# Table of mean nearest-neighbour distance, Poisson's ratio and Debye temperature for crystals of three elements

Here are the mean nearest-neighbour distance, Poisson's ratio and Debye temperature of 11 crystals of three elements, as obtained from MACE-MPA-0 calculations with MACE.

| crystal | mean nearest-neighbour distance (Å) | Poisson's ratio | elastic Debye temperature (K) |
|---|---|---|---|
| SiAs2O7 (P2_1/c) | 1.719 | 0.255 | 584 |
| TiNbO4 (Pmn2_1) | 2.004 | 0.329 | 577 |
| Fe2Co2N (P4/mmm) | 2.021 | 0.302 | 536 |
| Y3ScB8 (P6/mmm) | 2.116 | 0.172 | 786 |
| Nb3V2N5 (Cm) | 2.146 | 0.324 | 652 |
| Ag4SO (P-43m) | 2.148 | 0.454 | 113 |
| Fe3Co2Cu7 (P-4m2) | 2.515 | 0.318 | 390 |
| Ta2Co5Ir (Amm2) | 2.524 | 0.321 | 393 |
| CoNiPt2 (Pmm2) | 2.550 | 0.342 | 322 |
| Mg6ZnS7 (R-3m) | 2.593 | 0.248 | 489 |
| Nb2CoCu (P4/mmm) | 2.694 | 0.364 | 321 |

SiAs2O7 sits at the low end with a mean nearest-neighbour distance of 1.719 Å, and Nb2CoCu at the high end with 2.694 Å. There is a tendency for the mean nearest-neighbour distance to be smaller where the Debye temperature is higher. Mg6ZnS7 and Ag4SO go against this: the Debye temperature of Mg6ZnS7 is higher (489 K against 113 K), yet its mean nearest-neighbour distance is larger (2.593 Å against 2.148 Å). The trend also fails for Y3ScB8 and SiAs2O7. For Y3ScB8 the Debye temperature is 786 K, against 584 K for SiAs2O7, so its Debye temperature is higher. Its mean nearest-neighbour distance, however, is larger: 2.116 Å compared with 1.719 Å.